Calculated elastic constant C44, elastic constant C12, elastic constant C33 and band gap of crystals that contain barium

This table contains elastic constant C44, elastic constant C12, elastic constant C33 and band gap of 6 crystals that contain barium. The values come from optB88-vdW calculations run in CP2K.

```
crystal  structure  C44 (GPa)  C12 (GPa)  C33 (GPa)  band gap (eV)
Ba2HfO4     I4/mmm      45.86      59.44        194          3.561
Ba2TiO4     I4/mmm      43.59      74.41        161          1.806
Ba2ZrO4     I4/mmm      39.33      54.88        192          3.141
BaZrS3        P3m1      36.53      70.38         74          1.214
BaTiS3        P3m1      34.79      68.47         85          0.670
BaIBr         P3m1       5.97      11.16         12          3.774
```

- The band gap ranges from 0.670 eV for BaTiS3 to 3.774 eV for BaIBr.
- A larger band gap mostly goes with a lower elastic constant C12 in this table.
- Ba2TiO4 and BaTiS3 do not follow this tendency. Ba2TiO4 has the larger band gap (1.806 eV against 0.670 eV), but its elastic constant C12 is higher (74.41 GPa against 68.47 GPa).